For 10 point defects in crystals that contain germanium, the table gives the density of states near the Fermi level and change in volume per atom as calculated with r2SCAN+rVV10 in VASP 6.6.1.

```
crystal     crystal structure                      defect  DOS within 0.4 eV of the Fermi level (states/eV per atom)  change in volume (%)
LaAl2Ge2                P-3m1  Ba-doped, cell of 30 atoms                                                       0.32                   1.5
HfGe                    P-3m1                      25% As                                                       0.65                   0.1
ScGe2BiTe5                R3m                      25% Al                                                       0.29                  -1.3
GeSe2               CdI2 type                       25% P                                                       0.27                  -4.9
Ti5Ge3               P6_3/mcm  Ta-doped, cell of 32 atoms                                                       0.66                   0.5
SiGe2C                     Cm                      25% Ga                                                       0.12                  -2.8
Sc2GeTe4                  R3m                     6.25% P                                                       0.22                  -2.6
Si2GeC                   P3m1  As-doped, cell of 32 atoms                                                       0.12                   4.6
GeSn                       Pm                       25% P                                                       0.17                  -1.8
GaGe2BiTe5               P3m1                      20% Br                                                       0.27                   2.2
```

Between density of states near the Fermi level and change in volume per atom, the values in the table reveal no clear connection.